**The band gap and effective electron mass of sheets that contain selenium**

This table gives calculated values of the band gap and effective electron mass for 12 sheets that contain selenium, with every calculation done in the unnamed code at the rVV10 level.

```
crystal             form  band gap (eV)  electron mass (mₑ)
BiSbTeSe2   single layer           0.80                 0.1
Bi3SbTe5Se  single layer           0.82                 0.1
Sb6Te4Se4S  single layer           0.67                 0.1
Ga4Se3S         4 layers           0.77                 0.1
GeSe        single layer           1.23                 0.2
Al2Se5      single layer           1.43                 0.3
Th2SeS5     single layer           1.52                 0.4
AsSe2           2 layers           1.12                 0.4
Mo2SeS3     single layer           1.55                 0.5
MoSe2       single layer           1.40                 0.6
ScSiSe3     single layer           1.23                 0.7
PbSeO3      single layer           3.52                 0.9
```

There is a tendency in the table for a larger band gap to go together with a larger effective electron mass, even if not every crystal fits it. Not all crystals fit this pattern, as the case of Th2SeS5 and ScSiSe3 shows: the band gap of Th2SeS5 is larger (1.52 eV against 1.23 eV), while its effective electron mass is smaller (0.4 mₑ against 0.7 mₑ). Among the 3 crystals that contain tellurium, the band gap averages 0.76 eV, whereas the other crystals average 1.53 eV.